Calculated band gaps for crystals that contain indium

For 14 crystals that contain indium we calculated the band gaps with SCAN, using GPAW 26.7.0, and the results are collected in the table below. We took structures that had already been relaxed with r2SCAN. The mean atomic mass is not a result of the calculations but follows directly from the formula.

```
crystal             mean atomic mass (u)  band gap (eV)
GaInAu2S4 (I-4)                    88.34          0.000
GaIn2As3 (I-4m2)                   87.35          0.000
InP (rock salt)                    72.90          0.000
In12CuAg2Au (Pmm2)                115.88          0.000
In8As5P3 (Amm2)                    86.63          0.218
GaInCu2S4 (I-42m)                  54.98          0.529
In3AsP2 (I-4m2)                    80.22          0.535
Y2In3N5 (Immm)                     59.23          0.575
GaInAsP (R3m)                      72.61          0.601
Ga3InN4 (P3m1)                     47.50          0.604
GaInO3 (R3m)                       46.51          0.866
AlInAs2 (R3m)                      72.91          0.890
GaInP2 (R3m)                       61.62          1.024
Mg2InCuS4 (I-42m)                  44.40          1.488
```

InP and GaInAsP differ little in mean atomic mass, at 72.90 u and 72.61 u, but clearly in band gap, at 0.000 eV and 0.601 eV. There is a general tendency for the band gap to be smaller where the mean atomic mass is higher. AlInAs2 and GaInCu2S4 go against this tendency: with a mean atomic mass of 72.91 u, AlInAs2 exceeds GaInCu2S4 (54.98 u) in this respect, yet its band gap, 0.890 eV, is larger than that of GaInCu2S4, 0.529 eV. A further case is GaInP2 compared with Ga3InN4: the mean atomic mass of GaInP2 is higher (61.62 u against 47.50 u), and still its band gap of 1.024 eV is larger than the 0.604 eV found for Ga3InN4.